Below are the formation energy, density of states near the Fermi level and volume per atom of 12 crystals of space group R3m. They were calculated with PW91. The program was SIESTA. The mean atomic mass is not a result of the calculations. It follows from the formula of each crystal.

| crystal | formation energy (eV/atom) | DOS within 0.2 eV of the Fermi level (states/eV per atom) | volume per atom (Å³) | mean atomic mass (u) |
|---|---|---|---|---|
| Ti4AlCN4 | -1.640 | 0.32 | 9.62 | 28.6 |
| Ti4VCN4 | -1.729 | 0.47 | 9.54 | 31.0 |
| Ti4MoCN4 | -1.595 | 0.43 | 9.84 | 35.5 |
| SiSn2C5 | 1.097 | 0.07 | 12.85 | 40.7 |
| CdCu4S5 | -0.271 | 0.78 | 19.27 | 52.7 |
| ZrCoSi2Ge2 | -0.303 | 0.31 | 16.85 | 58.6 |
| Si2Sn2C | 0.650 | 0.19 | 22.43 | 61.1 |
| ZnPtAs2 | 0.063 | 0.56 | 23.02 | 102.6 |
| Hg2AsCl | -0.335 | 0.13 | 29.29 | 127.9 |
| Hg2AsBr | -0.327 | 0.11 | 31.10 | 139.0 |
| Ni3PtPb4 | 0.278 | 0.57 | 19.86 | 150.0 |
| AuBiTeSe | -0.062 | 0.29 | 27.02 | 153.1 |

Crystals with a higher mean atomic mass mostly have a larger volume per atom as well. Ni3PtPb4 and ZnPtAs2 form an exception. Ni3PtPb4 has the higher mean atomic mass of the two, with 150.0 u against 102.6 u. Its volume per atom, however, is smaller, with 19.86 Å³ against 23.02 Å³. The comparison of AuBiTeSe with Hg2AsBr also runs against the tendency. The mean atomic mass is 153.1 u for AuBiTeSe and 139.0 u for Hg2AsBr, so it is higher for AuBiTeSe. The volume per atom is 27.02 Å³ for AuBiTeSe and 31.10 Å³ for Hg2AsBr, so it is smaller for AuBiTeSe. The mean volume per atom is 9.67 Å³ for the 3 crystals that contain nitrogen. It is 22.41 Å³ for all other crystals.